A worked example: mean nearest-neighbour distance and surface energy in films that contain yttrium

We calculated the mean nearest-neighbour distance and surface energy of 15 films that contain yttrium with PET-MAD-S 1.6, running the calculations in UPET 0.3.1. The table gathers the results.

\begin{tabular}{lrrrr}
\hline
crystal & crystal structure & film & mean nearest-neighbour distance (Å) & surface energy (J/m²) \\
\hline
YAl2InN4(11-20) & R3m & 7.8 Å & 2.04 & 1.83 \\
YSc5N6(100) & C2/m & 13.8 Å & 2.22 & 1.60 \\
YAlSi(110) & Cmcm & 11.1 Å & 2.70 & 1.54 \\
Y2AlSi2(100) & Immm & 6.1 Å & 2.69 & 1.48 \\
Y2Sc3N5(010) & Immm & 7.0 Å & 2.26 & 1.26 \\
YSc2N3(010) & Immm & 9.4 Å & 2.23 & 1.23 \\
LuYO3(11-20) & P6\_3/mmc & 3.6 Å & 2.10 & 1.21 \\
Y2Sc2InN5(110) & I4/mmm & 4.7 Å & 2.21 & 1.08 \\
Y4InAgHg2(11-20) & R-3m & 10.3 Å & 3.12 & 1.04 \\
YAsO4(001) & I4\_1/a & 11.1 Å & 1.80 & 0.90 \\
YTaO4(010) & P2/c & 16.6 Å & 1.96 & 0.85 \\
LaYV2O8(100) & I-4m2 & 3.6 Å & 1.81 & 0.65 \\
LuYSe2F2(11-20) & R-3m & 4.0 Å & 2.42 & 0.52 \\
Na3YCl6(11-20) & R-3 & 3.5 Å & 2.64 & 0.25 \\
YTlBr4(010) & Cmmm & 5.2 Å & 2.88 & 0.05 \\
\hline
\end{tabular}

If you look for a link between surface energy and mean nearest-neighbour distance here, you will not find a clear one. The largest mean nearest-neighbour distance belongs to Y4InAgHg2(11-20) (3.12 Å), the smallest to YAsO4(001) (1.80 Å).